The following table gathers 7 films that contain oxygen. For each of them, the surface energy and mean nearest-neighbour distance were obtained by calculation with MACE-MPA-0 in MACE.

```
crystal         crystal structure    film  surface energy (J/m²)  mean nearest-neighbour distance (Å)
GeSnO4(010)                  Cmmm   9.8 Å                    1.1                               1.9591
MgO(110)              zinc blende  21.2 Å                    1.4                               1.9694
NaLiTi2O4(010)               C2/m   5.8 Å                    1.0                               1.9743
ZrHfO4(010)                    Pc  10.5 Å                    1.0                               2.0316
La2ScInO6(010)             P2_1/c   5.9 Å                    1.0                               2.1216
LaLuO3(100)                P2_1/m  11.9 Å                    0.6                               2.2240
LaClO(100)                 P4/nmm   6.1 Å                    0.8                               2.5500
```

- As a broad tendency, the crystals with the higher surface energy are those with the smaller mean nearest-neighbour distance, but the tendency admits exceptions.
- Exceptions exist, and MgO(110) and GeSnO4(010) provide one. Although MgO(110) has the higher surface energy of the two, 1.4 J/m² against 1.1 J/m², its mean nearest-neighbour distance of 1.9694 Å is larger than that of GeSnO4(010), 1.9591 Å.
- The mean nearest-neighbour distance spans a range from 1.9591 Å for GeSnO4(010) up to 2.5500 Å for LaClO(100).